Using GPAW 26.7.0 at the PBEsol+D3 level, we calculated the minimum direct gap and volume per atom of 9 crystals that contain bromine. The table summarizes the results. The mean atomic mass is not a calculated result but follows from the chemical formula.

```
crystal                     mean atomic mass (u)  minimum direct gap (eV)  volume per atom (Å³)
LiBr (wurtzite)                             43.4                    4.832                23.681
Al2PBr (R3m)                                41.2                    0.764                25.026
Ga2PBr (R3m)                                62.6                    1.318                25.189
CuSbBr4 (P2/m)                              84.2                    0.840                26.499
K2SrH2Br2 (P4/mmm)                          46.8                    2.771                30.524
CsGeBr3 (cubic perovskite)                  89.1                    0.250                32.244
CsCdBr3 (cubic perovskite)                  97.0                    1.174                32.402
Cs2CdPbBr6 (Fm-3m)                         106.5                    2.503                35.668
CsCdI2Br (Pmmm)                            115.8                    1.367                36.910
```

A higher mean atomic mass mostly goes with a larger volume per atom. Compared with Al2PBr, LiBr has a higher mean atomic mass, 43.4 u against 41.2 u, and nevertheless a smaller volume per atom, 23.681 Å³ against 25.026 Å³.

The volume per atom spans from 23.681 Å³ for LiBr to 36.910 Å³ for CsCdI2Br. Crystals that contain caesium, 4 in number, average 34.306 Å³ in volume per atom, while the rest average 26.184 Å³. Whether each of these crystals can actually be made is not addressed by such calculations. Some are known only as hypothetical structures.